We begin with a table of 10 point defects in crystals that contain oxygen and their maximum atomic spin moment and distance to the site's neighbours. The values come from calculations with r2SCAN, carried out in VASP 6.6.1.

```
crystal    crystal structure                                        defect  max. spin moment of an atom (μB)  mean distance to neighbours (Å)
Sc2GaInO6                 R3                    Cd-doped, cell of 40 atoms                              0.12                             2.25
CrBO3                   R-3c                     P-doped, cell of 40 atoms                              2.92                             1.82
Mg5ZnO6                 C2/m                                        20% Cu                              0.65                             2.13
SrBi2O6                P-31m                    Ge-doped, cell of 27 atoms                              0.14                             1.91
SrTiO3      cubic perovskite                    Mn-doped, cell of 40 atoms                              2.75                             1.91
Li2O                    R-3m  25% N, +2% biaxial strain in the (111) plane                              0.55                             2.04
ScVO4                 I4_1/a                    Pb-doped, cell of 24 atoms                              0.20                             2.06
Al2CO                  P-6m2                     P-doped, cell of 32 atoms                              0.07                             2.32
Mg2VO4                spinel                    Nb-doped, cell of 28 atoms                              1.30                             1.86
LuYTa2O8                  P2                    Ti-doped, cell of 24 atoms                              0.13                             2.03
```

The maximum atomic spin moment and the distance to the site's neighbours tend to move in opposite directions: where the maximum atomic spin moment is larger, the distance to the site's neighbours is mostly smaller. The tendency is not without exceptions. Compare Mg5ZnO6 with 20% Cu with Ge-doped SrBi2O6: the maximum atomic spin moment of Mg5ZnO6 with 20% Cu, 0.65 μB, is larger than the 0.14 μB of Ge-doped SrBi2O6, and yet the distance to the site's neighbours of Mg5ZnO6 with 20% Cu, 2.13 Å, is larger than that of Ge-doped SrBi2O6, 1.91 Å. The maximum atomic spin moment of P-doped CrBO3, 2.92 μB, is the largest in the table, while that of P-doped Al2CO, 0.07 μB, is the smallest.